Crystals of space group Amm2 and their Fermi velocity and formation energy

We ran PBE calculations in GPAW on 10 crystals of space group Amm2, and what you see in the table are the resulting Fermi velocity and formation energy.

```
crystal	mean Fermi velocity (×10⁵ m/s)	formation energy (eV/atom)
Hg2TeSe	5.7	-0.061
Zn2TeSe	4.8	-0.311
Ca2ZnSn	4.4	-0.452
CaZrSi2	4.1	-0.570
Cd2TeSe	3.9	-0.374
FePdB2	3.6	-0.096
FeNiB2	3.4	-0.315
YNbZnCo	2.7	-0.012
Ba2AlSb	2.7	-0.618
MnCoB2	2.2	-0.377
```

Among these crystals, Hg2TeSe has the highest Fermi velocity, 5.7 ×10⁵ m/s, while MnCoB2 has the lowest, 2.2 ×10⁵ m/s. Formation energy and Fermi velocity don't seem to be connected in any clear way for these crystals. For the Fermi velocity, the 3 crystals that contain selenium give a mean of 4.8 ×10⁵ m/s, and all the others a mean of 3.3 ×10⁵ m/s.